Below are calculated bulk modulus, Poisson's ratio and density for 9 crystals of four elements. The values come from GFN1-xTB calculations run in tblite 0.8.0.

```
crystal,structure,bulk modulus (GPa),Poisson's ratio,density (g/cm³)
AlGa7As6P2,R3,58.10,0.2482,4.977
W2Mo2SeS7,Pm,57.03,0.2665,6.863
Al3GaAs2P2,Pm,66.68,0.2828,3.454
CuAgHgI4,P222,17.37,0.2866,5.748
Ga4SbAs2P,I-42m,59.64,0.2889,4.883
Al3Ga2As4P,Imm2,64.00,0.2934,4.095
Al6SbAsP4,Cm,69.68,0.2959,3.061
HfTi5C2N2,C2,192.91,0.3398,6.656
HfSi4GeN8,P1,173.51,0.3587,5.001
```

The Poisson's ratio follows the bulk modulus in most cases: a higher bulk modulus, a higher Poisson's ratio. Compare AlGa7As6P2 and CuAgHgI4: bulk modulus 58.10 GPa and 17.37 GPa, Poisson's ratio 0.2482 and 0.2866. Despite the higher bulk modulus, AlGa7As6P2 has the lower Poisson's ratio. Likewise, Al3GaAs2P2 has a higher bulk modulus than Ga4SbAs2P (66.68 GPa vs. 59.64 GPa) but the lower Poisson's ratio of the two (0.2828 vs. 0.2889).